Calculated values for crystals that contain niobium, formation energy and volume per atom

This memo covers 19 crystals that contain niobium. Their formation energy and volume per atom come from revPBE calculations run in GPAW and are given in the table that follows. Note for newcomers: the mean atomic mass column comes from the chemical formula, not from the calculations.

| crystal | formation energy (eV/atom) | mean atomic mass (u) | volume per atom (Å³) |
|---|---|---|---|
| NbGaC2 (P3m1) | 0.35 | 47 | 14.154 |
| NbCu (CsCl type) | 0.19 | 78 | 15.530 |
| TaNb3 (Pm-3n) | 0.05 | 115 | 18.795 |
| Ta2Nb (P-3m1) | 0.00 | 152 | 18.452 |
| NbW2 (P-3m1) | -0.06 | 154 | 16.777 |
| Nb3Sn (Cu3Au type) | -0.07 | 99 | 19.000 |
| NbMo2 (P-3m1) | -0.09 | 95 | 16.573 |
| Nb4Cu3Ir (P4/mmm) | -0.09 | 94 | 15.538 |
| NbNiSi (half-Heusler) | -0.38 | 60 | 15.365 |
| NbVC2 (P-6m2) | -0.40 | 42 | 10.261 |
| TiNbC (P3m1) | -0.59 | 51 | 13.742 |
| NbP (rock salt) | -0.62 | 62 | 16.452 |
| Nb6AlSiC4 (P-6m2) | -0.62 | 55 | 13.379 |
| KNbSe3 (R3m) | -0.76 | 74 | 29.170 |
| KNbS3 (R3m) | -0.93 | 46 | 25.089 |
| NbP (WC type) | -1.01 | 62 | 16.169 |
| NbP (I4_1md) | -1.01 | 62 | 16.126 |
| KNbO3 (R3m) | -2.39 | 36 | 13.807 |
| Li2TaNbO6 (R3) | -2.49 | 38 | 11.153 |

Sorting by volume per atom and by mean atomic mass gives broadly similar orders, since crystals with a larger volume per atom tend to have a higher mean atomic mass. KNbS3 and NbCu go against this tendency. The volume per atom of KNbS3 (25.089 Å³) is larger than that of NbCu (15.530 Å³), yet its mean atomic mass (46 u) is lower than the mean atomic mass of NbCu (78 u). Splitting the table by whether the crystals contain potassium gives a mean volume per atom of 22.689 Å³ for those 3 crystals and 15.467 Å³ for the rest.